## Crystals that contain cobalt: degree of spin polarisation near the Fermi level, maximum atomic spin moment and Fermi velocity

Below are degree of spin polarisation near the Fermi level, maximum atomic spin moment and Fermi velocity of 10 crystals that contain cobalt. None of the values is measured. They were computed in GPAW with MS2. Structure relaxation used a different method: PBEsol. Unlike the other columns, the mean atomic mass is taken from the formula.

| crystal | mean atomic mass (u) | degree of spin polarisation (%) | max. spin moment of an atom (μB) | mean Fermi velocity (×10⁵ m/s) |
|---|---|---|---|---|
| CoSi (CsCl type) | 43.5 | 9 | 0.93 | 6.921 |
| TiCoCu2 (Pmmm) | 58.5 | 27 | 1.19 | 3.414 |
| AlCo (R-3m) | 43.0 | 40 | 1.28 | 4.152 |
| GaCo2Re (Heusler) | 93.4 | 61 | 1.40 | 2.844 |
| CoNi3 (Cmmm) | 58.8 | 10 | 1.70 | 5.676 |
| CoCu3 (Cmmm) | 62.4 | 26 | 1.81 | 5.321 |
| CoNiCu2 (Pmmm) | 61.2 | 52 | 1.85 | 3.821 |
| CoPt (CsCl type) | 127.0 | 91 | 2.02 | 1.956 |
| FeCo2Pd (P4/mmm) | 70.0 | 53 | 2.95 | 4.635 |
| FeCoNiPt (Pmmm) | 92.1 | 9 | 3.02 | 5.497 |

The Fermi velocity spans from 1.956 ×10⁵ m/s for CoPt to 6.921 ×10⁵ m/s for CoSi. The degree of spin polarisation near the Fermi level and the Fermi velocity tend to move in opposite directions. Crystals with a higher degree of spin polarisation near the Fermi level mostly have a lower Fermi velocity. The trend fails for FeCo2Pd and TiCoCu2. By degree of spin polarisation near the Fermi level, FeCo2Pd is ahead: 53 % against 27 %. By Fermi velocity, the result is higher for FeCo2Pd: 4.635 ×10⁵ m/s against 3.414 ×10⁵ m/s.